# Table of surface energy and mean nearest-neighbour distance for films that contain niobium

The table holds 13 films that contain niobium with their surface energy and mean nearest-neighbour distance, all calculated with PET-OMAD-S using UPET.

```
crystal           crystal structure    film  surface energy (J/m²)  mean nearest-neighbour distance (Å)
NbMo(010)                      Cmmm   4.5 Å                    2.5                                 2.64
NbGe2(0001)                  P6_222  11.4 Å                    1.7                                 2.63
NbW2Si6(001)                   Fmmm  20.5 Å                    2.3                                 2.59
TaNbC2(11-20)                  R-3m   4.7 Å                    3.5                                 2.16
HfNbCN(110)                  P4/mmm   9.0 Å                    1.4                                 2.15
TaNbN2(100)                    Imm2   8.8 Å                    3.0                                 2.13
Nb4CN(010)                   P2_1/m   9.3 Å                    2.9                                 2.10
HfTaNb2C3(11-20)                R3m   6.3 Å                    3.1                                 2.10
TiNbC2(10-10)                  R-3m   3.6 Å                    3.1                                 2.05
TaNb3V2N6(10-10)              P-62m   8.7 Å                    2.8                                 2.05
NbSiC2(11-20)                   R3m   9.6 Å                    2.0                                 1.91
NbVN2(11-20)                   P3m1   7.8 Å                    1.5                                 1.89
LiNbO3(11-20)                   R3c   7.6 Å                    1.2                                 1.87
```

TaNbC2(11-20) has the highest surface energy in the table (3.5 J/m²), and LiNbO3(11-20) has the lowest surface energy (1.2 J/m²). I checked whether the surface energy tracks the mean nearest-neighbour distance, and in this set it does not in any clear way.